### The Poisson's ratio, lattice parameter a and maximum zone-centre phonon frequency without LO shift of crystals of space group Pa-3 that contain tellurium

Calculations with PBEsol in VASP give the Poisson's ratio, lattice parameter a and maximum zone-centre phonon frequency without LO shift of the 7 crystals of space group Pa-3 that contain tellurium listed in the table below.

| crystal | Poisson's ratio | a (Å) | max. phonon at Γ, no LO shift (cm⁻¹) |
|---|---|---|---|
| OsTe2 | 0.23 | 6.394 | 208 |
| RuTe2 | 0.23 | 6.375 | 235 |
| RhTe2 | 0.28 | 6.429 | 202 |
| MgTe2 | 0.27 | 7.000 | 227 |
| PdTe2 | 0.36 | 6.576 | 165 |
| CdTe2 | 0.35 | 7.121 | 177 |
| FeTe2 | 0.19 | 6.178 | 262 |

Of all the crystals in the table, PdTe2 has the highest Poisson's ratio, 0.36, and FeTe2 the lowest, 0.19. As a broad tendency, the crystals with the higher Poisson's ratio are those with the lower maximum zone-centre phonon frequency without LO shift, but the tendency admits exceptions. The tendency does not hold for MgTe2 and OsTe2. Here the crystal with the higher Poisson's ratio, MgTe2 (0.27 against 0.23), has the higher maximum zone-centre phonon frequency without LO shift: 227 cm⁻¹ against 208 cm⁻¹.